Here we have 9 tin-doped crystals, and for each one the table lists the density of states near the Fermi level and substitution energy, all calculated with PBE in CP2K 2026.2.

```
crystal   crystal structure                      defect  DOS within 0.4 eV of the Fermi level (states/eV per atom)  substitution energy (eV)
Hf2TiN3              I4/mmm  Sn-doped, cell of 30 atoms                                                      0.368                      7.31
TiN               rock salt  Sn-doped, cell of 32 atoms                                                      0.387                      7.18
HfC                P6_3/mmc  Sn-doped, cell of 32 atoms                                                      0.091                      4.72
Zr2N               P4_2/mnm  Sn-doped, cell of 24 atoms                                                      0.524                      2.96
Al13Os4                C2/m  Sn-doped, cell of 34 atoms                                                      0.231                      2.12
NiSi2              fluorite  Sn-doped, cell of 24 atoms                                                      0.303                      1.49
TiAl10Mo                R-3  Sn-doped, cell of 48 atoms                                                      0.380                      0.90
HfNbAl6                C2/m  Sn-doped, cell of 24 atoms                                                      0.237                      0.70
Pd4Si3Ge                 R3  Sn-doped, cell of 32 atoms                                                      0.376                      0.43
```

Sorting these crystals by substitution energy tells us nothing clear about their density of states near the Fermi level. On average, the 3 crystals that contain nitrogen come to a substitution energy of 5.82 eV, while the remaining crystals average 1.73 eV. Of all the crystals here, Sn-doped Hf2TiN3 gives the highest substitution energy, 7.31 eV, and Sn-doped Pd4Si3Ge the lowest substitution energy, 0.43 eV.

Energies of the defects are for atoms exchanged with the pure elements, and the defects are neutral.